## Minimum direct gaps of crystals that contain titanium

The following table gathers 11 crystals that contain titanium, together with their minimum direct gaps as calculated at the LDA level in ABINIT 10.8.3. All calculations start from structures that were relaxed with r2SCAN in a previous step. Keep in mind that the mean atomic mass needs no calculation at all: the formula alone determines it.

\begin{tabular}{lrr}
\hline
crystal & minimum direct gap (eV) & mean atomic mass (u) \\
\hline
Mg4TiSiO8 (F-43m) & 4.6 & 21.5 \\
CaTiPb2O6 (P4mm) & 1.7 & 59.8 \\
Ti2N2O (I4/mmm) & 1.0 & 27.9 \\
Zr2HfTiO8 (C222) & 2.9 & 44.7 \\
TiSnO4 (I4\_1md) & 1.6 & 38.4 \\
ZrTiO4 (I4\_1md) & 2.5 & 33.8 \\
CaTi2PbO6 (P4mm) & 2.8 & 43.9 \\
PbTiO3 (cubic perovskite) & 1.6 & 60.6 \\
TiO2 (P6\_222) & 3.4 & 26.6 \\
Li2TiN2 (P-3m1) & 1.5 & 18.0 \\
Ba2SrTi3O9 (Cmmm) & 1.9 & 43.3 \\
\hline
\end{tabular}

Of all the crystals here, Mg4TiSiO8 has the largest minimum direct gap (4.6 eV), while Ti2N2O has the smallest (1.0 eV). The mean atomic mass and the minimum direct gap do not appear to be related in any clear way for these crystals.